### Ruthenium-doped crystals: change in volume per atom and substitution energy

This table lists the change in volume per atom and substitution energy of 12 ruthenium-doped crystals. The values were calculated with PET-OMat-S in UPET 0.3.1.

| crystal | crystal structure | defect | change in volume (%) | substitution energy (eV) |
|---|---|---|---|---|
| CoSi2 | fluorite | Ru-doped, cell of 24 atoms | 3.7 | 0.8 |
| Co3NiSi8 | Cmmm | Ru-doped, cell of 24 atoms | 3.4 | 0.8 |
| NiSi2 | fluorite | Ru-doped, cell of 24 atoms | 1.6 | -0.2 |
| MnFeCo6 | Pmm2 | Ru-doped, cell of 32 atoms | 1.3 | 0.2 |
| LuFe2 | cubic Laves | Ru-doped, cell of 24 atoms | 1.2 | -0.5 |
| ZnS | P6_3mc | Ru-doped, cell of 32 atoms | 0.0 | 3.3 |
| TaIrSi | Pnma | Ru-doped, cell of 24 atoms | -0.1 | 0.4 |
| Rh | fcc | Ru-doped, cell of 27 atoms | -0.1 | 0.0 |
| Ir3W | P6_3/mmc | Ru-doped, cell of 24 atoms | -0.2 | 0.1 |
| ReSi | P2_13 | Ru-doped, cell of 32 atoms | -0.2 | -0.6 |
| HfN | rock salt | Ru-doped, cell of 32 atoms | -0.3 | 4.4 |
| GaP | wurtzite | Ru-doped, cell of 36 atoms | -0.5 | 2.0 |

In this table, the change in volume per atom and the substitution energy are not clearly related. The substitution energy ranges from -0.6 eV for Ru-doped ReSi to 4.4 eV for Ru-doped HfN.

We consider only neutral defects. Each energy assumes that atoms are exchanged with the pure elements.